Values of transverse speed of sound and maximum zone-centre phonon frequency without LO shift for 15 crystals of four elements are given below. They were computed with UPET 0.3.1 using PET-OMat-S.

```
crystal      structure  transverse speed of sound (km/s)  max. phonon at Γ, no LO shift (cm⁻¹)
MnCr3AlGa         P4mm                               3.8                                   367
Zr2HfCrN4         C2/m                               3.7                                   570
Zr3Ta2CN4         Amm2                               3.7                                   572
ZrWSi2Ge2           C2                               3.5                                   381
LaNdAl2Si2        Imm2                               3.3                                   422
Nb8AlNi2Si        P422                               3.2                                   462
MnFeCo2Ni4        Pmm2                               3.2                                   281
V2CoNi2Si4        P3m1                               3.0                                   353
Mg4SnTeSe4         R3m                               2.7                                   297
MnFe4Pd3Pt2         Pm                               2.5                                   236
HfNiPd2Si4          Pm                               2.3                                   367
AlTlAsP           P3m1                               2.2                                   356
GaCuSeS           P3m1                               2.1                                   273
Hg4Te2SeS         P3m1                               1.3                                   221
Cs2Cu2IBr5        Fmm2                               1.1                                   275
```

Among the crystals listed, maximum zone-centre phonon frequency without LO shift is highest for Zr3Ta2CN4 and lowest for Hg4Te2SeS, with 572 cm⁻¹ and 221 cm⁻¹ respectively. Maximum zone-centre phonon frequency without LO shift and transverse speed of sound tend to rise together across the table. HfNiPd2Si4 departs from the tendency relative to MnFeCo2Ni4: maximum zone-centre phonon frequency without LO shift 367 cm⁻¹ against 281 cm⁻¹, transverse speed of sound 2.3 km/s against 3.2 km/s. Its transverse speed of sound is thus lower although its maximum zone-centre phonon frequency without LO shift is higher. The 3 crystals that contain zirconium have a mean maximum zone-centre phonon frequency without LO shift of 508 cm⁻¹. For the others, the mean is 326 cm⁻¹.